Volume per atom and density in a set of crystals of three elements

For 10 crystals of three elements, I calculated volume per atom and density with MACE-MPA-0 in MACE, and the table collects them. Keep in mind that the mean atomic mass is simply worked out from the formula.

```
crystal	structure	volume per atom (Å³)	density (g/cm³)	mean atomic mass (u)
Ta5NbC3	Cm	13.9	13.679	114.85
BaRu2As2	I4/mmm	22.0	7.373	97.86
Re2WO9	P4/mmm	13.9	6.983	58.35
La2Zr2O7	Fd-3m	14.7	5.896	52.02
TiRuSi2	Pmn2_1	13.9	6.146	51.28
HfSi3C4	P3m1	12.0	5.377	38.85
TiVSi2	Immm	13.7	4.699	38.74
MgSnO3	R3c	11.5	5.499	38.20
Ca2As2O7	C2/m	15.0	3.443	31.09
GaHO2	Pmn2_1	8.2	5.192	25.68
```

For Ca2As2O7 the density is 3.443 g/cm³, the lowest in the set, whereas Ta5NbC3 reaches 13.679 g/cm³, the highest. Crystals with a higher mean atomic mass mostly have a higher density as well, though not in every case. An exception shows up with La2Zr2O7, whose mean atomic mass of 52.02 u is higher than that of TiRuSi2 (51.28 u). Its density, 5.896 g/cm³, is nonetheless lower than the 6.146 g/cm³ of TiRuSi2. The reason La2Zr2O7 is less dense than TiRuSi2 despite its heavier atoms is the volume per atom, 14.7 Å³ for La2Zr2O7 against 13.9 Å³ for TiRuSi2. Since density is mass divided by that volume, the larger volume wins.